## Mean nearest-neighbour distance, effective electron mass, band gap and density of crystals that contain oxygen

Calculations with vdW-DF-cx in SIESTA gave the mean nearest-neighbour distance, effective electron mass, band gap and density of 11 crystals that contain oxygen. The table below shows the results.

| crystal | structure | mean nearest-neighbour distance (Å) | electron mass (mₑ) | band gap (eV) | density (g/cm³) |
|---|---|---|---|---|---|
| SnSiO4 | Cmmm | 1.8545 | 0.2 | 1.53 | 5.70 |
| LiNbO2 | P6_3/mmc | 2.1248 | 1.7 | 1.65 | 5.71 |
| AlCuO2 | R-3m | 1.8815 | 0.6 | 1.89 | 5.05 |
| ScAgO2 | P6_3/mmc | 2.0885 | 0.6 | 2.15 | 5.60 |
| BaSrHfTiO6 | Pmmm | 2.1611 | 0.6 | 2.36 | 6.86 |
| SiGeO4 | Cmmm | 1.8219 | 0.3 | 2.46 | 5.15 |
| LaCuO2 | R-3m | 1.9712 | 0.7 | 2.56 | 5.38 |
| Mg5Zn2O7 | Immm | 2.1258 | 0.3 | 2.56 | 4.45 |
| CaO2 | I4/mmm | 1.8249 | 1.5 | 2.69 | 3.29 |
| CaH12Br2O6 | P321 | 1.1922 | 0.4 | 4.37 | 2.39 |
| YClO | P4/nmm | 2.4986 | 0.6 | 4.97 | 4.71 |

Among these crystals, the band gap is largest for YClO and smallest for SnSiO4. The values are 4.97 eV and 1.53 eV. Crystals with a higher density mostly have a smaller band gap. BaSrHfTiO6 goes against this tendency when set beside SnSiO4. Its density is higher (6.86 g/cm³ against 5.70 g/cm³). Its band gap is larger (2.36 eV against 1.53 eV).